Each row gives maximum atomic spin moment, maximum gap near the Fermi level and defect formation energy for one of 14 scandium vacancies. The values come from PBEsol calculations in VASP 6.6.1.

| crystal | crystal structure | defect | max. spin moment of an atom (μB) | max. gap near the Fermi level (eV) | defect formation energy (eV) |
|---|---|---|---|---|---|
| ScAl2GaO6 | R3 | Sc vacancy, cell of 39 atoms | 0.38 | 4.0 | 12.82 |
| ScAl3O6 | P-3m1 | Sc vacancy, cell of 39 atoms | 0.32 | 4.0 | 13.58 |
| ScGaO3 | R32 | Sc vacancy, cell of 39 atoms | 0.43 | 3.3 | 12.88 |
| ScAlGa2O6 | R3 | Sc vacancy, cell of 39 atoms | 0.40 | 3.2 | 12.99 |
| YScO3 | C2/m | Sc vacancy, cell of 29 atoms | 0.42 | 2.8 | 11.79 |
| LaSc2BiO6 | R3 | Sc vacancy (site 2 of 2), cell of 29 atoms | 0.17 | 2.6 | 10.99 |
| ScGaIn2O6 | R3 | Sc vacancy, cell of 39 atoms | 0.38 | 2.2 | 13.27 |
| Sc2GaInN4 | R-3m | Sc vacancy, cell of 31 atoms | 0.12 | 1.8 | 8.92 |
| ScN | zinc blende | Sc vacancy, cell of 31 atoms | 0.37 | 1.7 | 6.53 |
| Sc2AlGaN4 | I-4 | Sc vacancy (site 2 of 2), cell of 31 atoms | 0.15 | 1.6 | 9.22 |
| Sc4In3N7 | R3m | Sc vacancy (site 3 of 4), cell of 41 atoms | 0.18 | 1.3 | 9.28 |
| ScInN2 | P-3m1 | Sc vacancy (site 1 of 2), cell of 35 atoms | 0.15 | 1.2 | 9.23 |
| Sc2SnPbO6 | R3 | Sc vacancy (site 2 of 2), cell of 29 atoms | 0.21 | 1.2 | 9.64 |
| Sc3Al2InN6 | P3m1 | Sc vacancy (site 3 of 3), cell of 47 atoms | 0.17 | 0.6 | 9.07 |

The maximum atomic spin moment ranges from 0.12 μB for the Sc vacancy in Sc2GaInN4 to 0.43 μB for the Sc vacancy in ScGaO3. Crystals with a higher defect formation energy mostly have a larger maximum atomic spin moment as well. The tendency does not hold for the Sc vacancy in ScAl3O6 and the Sc vacancy in YScO3. Here the Sc vacancy in ScAl3O6 has the higher defect formation energy, 13.58 eV against 11.79 eV, but a smaller maximum atomic spin moment, 0.32 μB against 0.42 μB. Of the crystals listed, 8 contain oxygen. Their mean maximum atomic spin moment is 0.34 μB, against 0.19 μB for the others.

All defects are neutral, and their energies refer to atoms exchanged with the pure elements.